## Crystals that contain strontium: calculated mean nearest-neighbour distance, density and band gap

This table collects the calculated mean nearest-neighbour distance, density and band gap of 9 crystals that contain strontium. VASP serves for all calculations, which use optPBE-vdW.

```
crystal            structure  mean nearest-neighbour distance (Å)  density (g/cm³)  band gap (eV)
SrSiO3      cubic perovskite                                 2.00             5.36           2.48
Ba3SrCu4O8                Cm                                 2.08             5.56           0.00
SrCuO2                P4/mmm                                 2.15             5.55           0.00
Sr2ScBiO6                R-3                                 2.20             6.08           1.86
SrAgO2                P4/mmm                                 2.27             6.15           0.00
SrO                rock salt                                 2.60             4.88           3.37
SrCa2Te3                Immm                                 3.21             4.41           1.70
SrCa2Te3                C2/c                                 3.21             4.41           1.71
SrCa2Te3                C2/m                                 3.22             4.41           1.70
```

A higher density mostly goes with a smaller mean nearest-neighbour distance in this set. Compared with SrSiO3, SrAgO2 has a higher density (6.15 g/cm³ against 5.36 g/cm³), yet a larger mean nearest-neighbour distance (2.27 Å against 2.00 Å), contrary to the trend. Averaged over the 3 crystals that contain calcium, the density is 4.41 g/cm³. The other crystals give a mean of 5.60 g/cm³.